### Calculated mean nearest-neighbour distance, formation energy and density of crystals of two elements

This section reports the mean nearest-neighbour distance, formation energy and density of 9 crystals of two elements. The values were calculated with VASP, using PBEsol.

\begin{tabular}{lrrrr}
\hline
crystal & structure & mean nearest-neighbour distance (Å) & formation energy (eV/atom) & density (g/cm³) \\
\hline
NbO2 & I4/mmm & 1.9404 & -2.5860 & 5.20 \\
Lu2S3 & R-3c & 2.6280 & -2.0275 & 6.41 \\
W2N & I4\_1/amd & 2.1006 & -0.2244 & 17.69 \\
LaAg5 & P6/mmm & 2.8514 & -0.1591 & 9.19 \\
TiAl12 & Im-3 & 2.7424 & -0.0740 & 2.82 \\
CuAu3 & Cmmm & 2.7838 & 0.0038 & 17.20 \\
TaRu & R-3m & 2.7237 & 0.0147 & 14.89 \\
PdPt & CsCl type & 2.6829 & 0.0807 & 16.84 \\
Tl3Ag & Fm-3m & 3.2073 & 0.1426 & 11.79 \\
\hline
\end{tabular}

When the crystals are compared in pairs, the one with the higher formation energy usually also has the larger mean nearest-neighbour distance. A counterexample is PdPt, whose formation energy (0.0807 eV/atom) is higher than that of LaAg5 (−0.1591 eV/atom) but whose mean nearest-neighbour distance (2.6829 Å) is smaller than the value for LaAg5 (2.8514 Å).